**Minimum direct gaps of crystals that contain sulfur**

Calculations with LDA in FLEUR supplied the minimum direct gaps shown for the 16 crystals that contain sulfur in this table. The crystal structures used here had been relaxed beforehand with PBEsol. The mean atomic mass needs no calculation of this kind, since it is fixed by the formula of each crystal.

\begin{tabular}{lrrr}
\hline
crystal & structure & mean atomic mass (u) & minimum direct gap (eV) \\
\hline
Mg2SeS & P-4m2 & 40 & 2.6 \\
Na4Mg2SeS3 & Fmm2 & 32 & 2.4 \\
Na2S & antifluorite & 26 & 2.3 \\
Al2HgS4 & I-4 & 55 & 2.1 \\
TiCu4S4 & I-42m & 48 & 1.7 \\
Mg4Te2SeS & P-42m & 58 & 1.7 \\
Sr4Te3S & Pm-3m & 96 & 1.7 \\
LaSF & P4/nmm & 63 & 1.3 \\
MgCd2SeS2 & P3m1 & 65 & 1.3 \\
KHgS & C2/m & 91 & 1.0 \\
CdS & P6\_3mc & 72 & 0.9 \\
BaSn2PbS4 & C2/m & 89 & 0.9 \\
Ga2Au2TeS3 & C2 & 95 & 0.8 \\
SrCd4S5 & R-3m & 70 & 0.6 \\
CdS & NiAs type & 72 & 0.5 \\
PbS & rock salt & 120 & 0.2 \\
\hline
\end{tabular}

No crystal here exceeds Mg2SeS in minimum direct gap, and none falls below PbS, whose value of 0.2 eV compares with 2.6 eV for Mg2SeS. There is a broad tendency for the mean atomic mass to move opposite to the minimum direct gap, so that a larger minimum direct gap mostly comes with a lower mean atomic mass. Compare Sr4Te3S with SrCd4S5. The former has the larger minimum direct gap, 1.7 eV against 0.6 eV, but its mean atomic mass is higher, 96 u against 70 u. A mean minimum direct gap of 2.0 eV is found for the 4 crystals that contain selenium, compared with 1.2 eV for all other entries.